We consider here 7 crystals of space group P2, whose band gaps were computed with HSE06@PBE in GPAW and are listed in the table that follows. Before these calculations, the structures were relaxed using PBE. The mean atomic mass is not a result of the calculations but follows directly from the chemical formula.

```
crystal,mean atomic mass (u),band gap (eV)
SiGeCO6,23.2,6.17
ZrHfGe2O8,45.2,5.15
GeSnO4,42.6,3.91
SiGe2PbO8,42.4,2.40
ZrHfGe2S8,56.0,2.12
AlAuMo2O8,45.3,1.58
ZrHfGe2Se8,87.2,1.40
```

The band gap ranges from 1.40 eV for ZrHfGe2Se8 to 6.17 eV for SiGeCO6. There is a general tendency for the mean atomic mass to be lower in those crystals whose band gap is larger.

Compare ZrHfGe2O8 with SiGe2PbO8: the band gap is larger for ZrHfGe2O8 (5.15 eV, against 2.40 eV), whereas the mean atomic mass is higher (45.2 u, against 42.4 u). In the series ZrHfGe2O8 5.15 eV, ZrHfGe2S8 2.12 eV, ZrHfGe2Se8 1.40 eV, only one element changes, moving down a group of the periodic table, and the band gap falls at each step.